Crystals of space group P4/mmm: calculated mean nearest-neighbour distance and density

We report the mean nearest-neighbour distance and density of 10 crystals of space group P4/mmm, calculated at the r2SCAN level with VASP. Unlike the other columns, the mean atomic mass follows from the composition.

```
crystal     mean nearest-neighbour distance (Å)  density (g/cm³)  mean atomic mass (u)
HfSiO4                                   2.0549            8.027                    45
Sr2TaFeO6                                2.1084            6.636                    51
BaCaNb2O6                                2.1756            5.749                    46
SrPdO2                                   2.1880            6.626                    57
Mg2ZnCdO4                                2.2014            5.648                    36
Al2AsP                                   2.5751            3.880                    40
NbAg                                     2.7595            9.645                   100
BaSrCl4                                  3.0770            3.302                    61
RbSr3AsSe2                               3.1011            3.713                    83
RbKIBr                                   3.4989            3.159                    83
```

Crystals with a higher density tend to have a smaller mean nearest-neighbour distance. The trend does not hold for NbAg and BaCaNb2O6. Although NbAg has the higher density (9.645 g/cm³ versus 5.749 g/cm³), its mean nearest-neighbour distance of 2.7595 Å is larger than the 2.1756 Å of BaCaNb2O6. Calculations of this kind do not show whether all of these crystals can be made, and some of them exist only on paper.